Mean nearest-neighbour distance, minimum direct gap and density of crystals of space group P4_2/mcm

Listed: mean nearest-neighbour distance, minimum direct gap and density of 10 crystals of space group P4_2/mcm, computed with PBEsol in VASP 6.6.1.

| crystal | mean nearest-neighbour distance (Å) | minimum direct gap (eV) | density (g/cm³) |
|---|---|---|---|
| LaAl2BiO6 | 2.02 | 3.0 | 7.702 |
| Cs2TiAg2Te4 | 2.93 | 1.2 | 5.601 |
| Cs2TiAg2Se4 | 2.73 | 1.6 | 5.323 |
| Y2O3 | 2.23 | 0.5 | 4.808 |
| Cs2TiAg2S4 | 2.62 | 1.8 | 4.564 |
| KBiF6 | 2.09 | 3.0 | 4.210 |
| KTaF6 | 2.00 | 6.4 | 4.088 |
| Sc2O3 | 2.08 | 0.5 | 3.541 |
| KSbF6 | 1.99 | 5.0 | 3.378 |
| KNbF6 | 1.99 | 5.6 | 3.026 |

Going down a group in the series Cs2TiAg2S4 2.62 Å, Cs2TiAg2Se4 2.73 Å, Cs2TiAg2Te4 2.93 Å, the mean nearest-neighbour distance goes up at every step. A tendency is seen: as the minimum direct gap rises, the mean nearest-neighbour distance mostly falls.

Compare Cs2TiAg2S4 (minimum direct gap 1.8 eV, mean nearest-neighbour distance 2.62 Å) with Sc2O3 (minimum direct gap 0.5 eV, mean nearest-neighbour distance 2.08 Å). Cs2TiAg2S4 has the larger minimum direct gap, yet the larger mean nearest-neighbour distance. One more exception concerns Cs2TiAg2Se4 and Y2O3. The minimum direct gap is larger for Cs2TiAg2Se4 (1.6 eV) than for Y2O3 (0.5 eV), while the mean nearest-neighbour distance of Cs2TiAg2Se4 (2.73 Å) is larger than that of Y2O3 (2.23 Å).